Calculated band gaps of 9 crystals of two elements are given below. Method: HSE06+D3(BJ). Program: VASP. Structures: relaxed with r2SCAN prior to these calculations. The column of mean atomic mass follows directly from each formula.

| crystal | mean atomic mass (u) | band gap (eV) |
|---|---|---|
| CsI (rock salt) | 130 | 4.889 |
| InAs (zinc blende) | 95 | 0.385 |
| AgBr (zinc blende) | 94 | 2.429 |
| Mg2Pb (antifluorite) | 85 | 0.234 |
| In2O (Pn-3m) | 82 | 0.000 |
| AgCl (zinc blende) | 72 | 2.721 |
| CdO (zinc blende) | 64 | 0.994 |
| Cu2O (Pn-3m) | 48 | 2.046 |
| CuP2 (P2_1/c) | 42 | 1.560 |

Band gap ranges from 0.000 eV for In2O to 4.889 eV for CsI. In this table, band gap does not follow mean atomic mass in any clear way. For InAs and AgBr, mean atomic mass is almost the same (95 u, 94 u), while band gap is clearly not (0.385 eV, 2.429 eV).